This table holds gap between filled and empty levels, maximum shift of a host atom and defect formation energy for 11 point defects in crystals that contain magnesium. The values come from PBE calculations in VASP.

```
crystal    crystal structure                                                                        defect  gap between filled and empty levels (eV)  max. shift of a host atom (Å)  defect formation energy (eV)
MgTe                wurtzite                                             Li interstitial, cell of 37 atoms                                      0.00                           0.08                          0.78
MgAl4CdO8              F-43m                                             Li interstitial, cell of 29 atoms                                      0.00                           0.33                          2.81
MgGa2O4               spinel                                           Mg-on-Ga antisite, cell of 28 atoms                                      0.00                           0.07                          0.49
Na2MgSiO4                 Pc                                             Mg interstitial, cell of 33 atoms                                      0.72                           1.60                          3.76
Mg2Zn3O5                 R3m                             Zn-on-Mg antisite (site 2 of 2), cell of 30 atoms                                      1.13                           0.04                          2.36
MgHgF4                  Cmmm  Hg-on-Mg antisite, −0.8% biaxial strain in the (100) plane, cell of 24 atoms                                      1.71                           0.50                          6.60
MgZn4O5                   Cm                                     O vacancy (site 2 of 5), cell of 29 atoms                                      1.74                           0.26                          4.65
MgZnO2                  C2/m                                           Mg-on-Zn antisite, cell of 32 atoms                                      2.21                           0.03                         −2.88
MgAlInO4                 R3m                                           In-on-Al antisite, cell of 28 atoms                                      2.34                           0.20                          4.20
Mg2SeS                 P-4m2                                              S interstitial, cell of 33 atoms                                      2.42                           1.07                          1.21
Mg2ZnO3                P-3m1                                           Mg-on-Zn antisite, cell of 24 atoms                                      3.10                           0.03                         −2.91
```

Mean maximum shift of a host atom: 0.09 Å for the 4 crystals that contain zinc, 0.55 Å for the rest. As a rule, a larger maximum shift of a host atom goes with a higher defect formation energy in this table. The S interstitial in Mg2SeS runs against this: its maximum shift of a host atom is larger than that of the In-on-Al antisite in MgAlInO4 (1.07 Å against 0.20 Å), but its defect formation energy is lower (1.21 eV against 4.20 eV).